Here we compare 7 point defects in crystals that contain zinc. For each, the table gives the distance to the site's neighbours and maximum gap near the Fermi level. These were calculated with PBE, using VASP 6.6.1.

| crystal | crystal structure | defect | mean distance to neighbours (Å) | max. gap near the Fermi level (eV) |
|---|---|---|---|---|
| ZnSiO3 | Imm2 | 25% Al | 1.786 | 1.9 |
| ZnCr2O4 | I4_1/amd | N-doped, cell of 28 atoms | 1.947 | 1.0 |
| ZnSnO3 | C2/m | Ta-doped, cell of 30 atoms | 2.056 | 0.8 |
| Mg3ZnO4 | P4/mmm | Cu-doped, cell of 32 atoms | 2.146 | 1.3 |
| MgZnO2 | R3m | 7.14% F, +3% biaxial strain in the (0001) plane | 2.211 | 1.3 |
| Zn3CdTeSe3 | Pmm2 | Cl-doped, cell of 32 atoms | 2.763 | 0.7 |
| Zn4TeSe3 | P-43m | In-doped, cell of 32 atoms | 2.789 | 0.6 |

In-doped Zn4TeSe3 has the largest distance to the site's neighbours here, 2.789 Å. ZnSiO3 with 25% Al has the smallest, 1.786 Å. The maximum gap near the Fermi level and the distance to the site's neighbours tend to move in opposite directions. A larger maximum gap near the Fermi level mostly comes with a smaller distance to the site's neighbours. Compare MgZnO2 with 7.14% F with Ta-doped ZnSnO3. The maximum gap near the Fermi level of MgZnO2 with 7.14% F is larger, 1.3 eV against 0.8 eV. But the distance to the site's neighbours of MgZnO2 with 7.14% F is larger, 2.211 Å against 2.056 Å.